**Electron affinity, ionisation energy and band gap of films with (001) faces**

For 11 films with (001) faces I computed the electron affinity, ionisation energy and band gap using PBEsol as implemented in VASP. The values are collected below.

| crystal | crystal structure | film | electron affinity (eV) | ionisation energy (eV) | band gap (eV) |
|---|---|---|---|---|---|
| Na2Li3F5(001) | – | 10 Å, Na at the surface | 0.663 | 6.34 | 5.68 |
| Y2HfO5(001) | Cmcm | 16.1 Å | 1.220 | 4.37 | 3.15 |
| Ba2ZnO3(001) | C2/c | 18.7 Å | 1.699 | 4.16 | 2.46 |
| TaAlO4(001) | C2/m | 18.4 Å | 3.099 | 6.91 | 3.81 |
| MgZnO2(001) | I4_1/amd | 10.6 Å | 3.150 | 4.53 | 1.39 |
| PbTe(001) | rock salt | 6.4 Å | 3.362 | 4.50 | 1.14 |
| PbSe(001) | rock salt | 18.3 Å | 3.801 | 4.47 | 0.67 |
| SiGeSn(001) | C2/m | 10.7 Å, H-capped | 4.039 | 4.21 | 0.17 |
| Si(001) | diamond | 21.8 Å, H-capped | 4.082 | 4.76 | 0.68 |
| TaVO5(001) | P2_1/m | 12.4 Å | 5.399 | 5.87 | 0.47 |
| ZnSnO3(001) | C2/m | 17.6 Å | 6.395 | 7.74 | 1.34 |

There is a tendency for the electron affinity to be smaller in crystals whose band gap is larger, but it does not hold for every pair. An exception I find is ZnSnO3(001), whose band gap (1.34 eV) is larger than that of PbSe(001) (0.67 eV) while its electron affinity (6.395 eV) is larger than that of PbSe(001) (3.801 eV). In this set the band gap is smallest for SiGeSn(001) (0.17 eV) and largest for Na2Li3F5(001) (5.68 eV).